## Results for crystals of three elements, volume per atom and formation energy

For 9 crystals of three elements, volume per atom and formation energy were computed with SevenNet-0, using SevenNet, and are collected below. The mean atomic mass is not a calculated result but follows directly from the formula.

```
crystal,structure,volume per atom (Å³),mean atomic mass (u),formation energy (eV/atom)
Ga5Sb2As3,Imm2,26.046,81.69,-0.2501
Al3SbAs2,P3m1,25.532,58.76,-0.3738
BaMn2P2,I4/mmm,18.833,61.83,-0.8181
CaFe2As2,I4/mmm,16.736,60.32,-0.5756
RbAlO2,Pna2_1,16.160,36.11,-2.5708
ZrTiSi4,F222,15.423,41.91,-0.5772
ScIn3O6,R32,12.981,48.54,-2.0760
NbAsO4,Cmmm,12.406,38.64,-1.7673
Hf3SnO8,P-4m2,11.506,65.18,-3.0329
```

The largest volume per atom in the table belongs to Ga5Sb2As3 (26.046 Å³), the smallest volume per atom to Hf3SnO8 (11.506 Å³). On the whole, volume per atom and formation energy rise together. Where the volume per atom is larger, the formation energy is mostly higher too. Compared with NbAsO4, RbAlO2 has a larger volume per atom, 16.160 Å³ against 12.406 Å³, and nevertheless a lower formation energy, -2.5708 eV/atom against -1.7673 eV/atom. Those that contain oxygen, 4 in number, average a volume per atom of 13.263 Å³. For the other crystals the mean is 20.514 Å³.